I ran r2SCAN calculations in the unnamed plane-wave code for 9 single layers, and the table below gives the mean nearest-neighbour distance, minimum direct gap and electron affinity that came out of them.

<table>
<tr><th>crystal</th><th>mean nearest-neighbour distance (Å)</th><th>minimum direct gap (eV)</th><th>electron affinity (eV)</th></tr>
<tr><td>SnBi2Te4</td><td>3.1080</td><td>1.2</td><td>4.285</td></tr>
<tr><td>ThTe3</td><td>2.9798</td><td>1.3</td><td>4.724</td></tr>
<tr><td>YTe2I2</td><td>2.8752</td><td>1.4</td><td>4.548</td></tr>
<tr><td>HfTe2I2</td><td>2.8435</td><td>1.4</td><td>4.106</td></tr>
<tr><td>CdI2</td><td>2.8165</td><td>3.3</td><td>3.433</td></tr>
<tr><td>MoTe4Br</td><td>2.7567</td><td>1.3</td><td>4.024</td></tr>
<tr><td>IrBr3</td><td>2.4979</td><td>2.1</td><td>3.918</td></tr>
<tr><td>BAs</td><td>1.9433</td><td>1.0</td><td>4.114</td></tr>
<tr><td>Ta2NiO5</td><td>1.9136</td><td>0.6</td><td>5.379</td></tr>
</table>

Ta2NiO5 comes out with the largest electron affinity in the table (5.379 eV), and CdI2 with the smallest electron affinity (3.433 eV). The electron affinity and the minimum direct gap broadly run against each other here, so that a larger electron affinity usually comes with a smaller minimum direct gap. Not every pair fits, though. ThTe3 has an electron affinity of 4.724 eV and BAs one of 4.114 eV, so ThTe3 is the one with the larger electron affinity, and still its minimum direct gap of 1.3 eV is larger than the 1.0 eV of BAs.